**Point defects in crystals that contain oxygen: gap between filled and empty levels, distance to the site's neighbours and change in volume per atom**

Calculations with r2SCAN, performed in the unnamed code, provide the gap between filled and empty levels, distance to the site's neighbours and change in volume per atom of 8 point defects in crystals that contain oxygen, which are shown in the table.

\begin{tabular}{lrrrrr}
\hline
crystal & crystal structure & defect & gap between filled and empty levels (eV) & mean distance to neighbours (Å) & change in volume (\%) \\
\hline
Mg2BiAsO6 & Cmcm & S-doped, cell of 40 atoms & 3.3 & 2.48 & 3.436 \\
Ta2O5 & Pmmn & 25\% Lu & 2.2 & 2.17 & 3.044 \\
LiNbO2 & P6\_3/mmc & 25\% Se & 1.0 & 2.61 & 20.139 \\
SnO2 & P4\_2/mnm & Ag-doped, cell of 24 atoms & 0.0 & 2.07 & 0.468 \\
WO3 & P6/mmm & Cu-doped, cell of 24 atoms & 0.0 & 1.91 & -1.160 \\
PbO2 & Pa-3 & 6.25\% Ge & 0.0 & 1.94 & -2.479 \\
NaHO & P2\_1/m & 6.25\% Ba & 0.0 & 2.80 & 13.805 \\
LiO & P6\_3/mmc & Mg-doped, cell of 32 atoms & 0.0 & 2.00 & 2.685 \\
\hline
\end{tabular}

In this set, LiNbO2 with 25% Se stands at the top in change in volume per atom, with 20.139 %, and PbO2 with 6.25% Ge at the bottom, with -2.479 %. A larger distance to the site's neighbours usually goes together with a larger change in volume per atom in this table. Not every pair follows this rule. With 2.07 Å against 2.00 Å, Ag-doped SnO2 has a larger distance to the site's neighbours than Mg-doped LiO, but its change in volume per atom is smaller: 0.468 % compared with 2.685 %.